## Maximum zone-centre phonon frequency without LO shift and lattice parameter c of crystals of space group R-3c

The table below lists maximum zone-centre phonon frequency without LO shift and lattice parameter c for 10 crystals of space group R-3c, calculated with PBE in SIESTA.

```
crystal,"max. phonon at Γ, no LO shift (cm⁻¹)",c (Å)
LaGaO3,672.02,13.49
ScBO3,1213.46,15.40
LiBiO3,549.04,14.47
LiWO3,810.64,13.58
NaNO3,1339.84,16.94
Rh2O3,596.55,13.99
YAlO3,737.51,12.78
Al2S3,404.44,16.52
GaBO3,1227.39,14.39
CuBiO3,482.78,15.21
```

Of all entries, NaNO3 has the highest maximum zone-centre phonon frequency without LO shift (1339.84 cm⁻¹) and Al2S3 the lowest (404.44 cm⁻¹). The maximum zone-centre phonon frequency without LO shift does not follow the lattice parameter c in any evident way here. A nearly equal lattice parameter c (14.47 Å for LiBiO3, 14.39 Å for GaBO3) does not bring an equal maximum zone-centre phonon frequency without LO shift here: the values are 549.04 cm⁻¹ and 1227.39 cm⁻¹.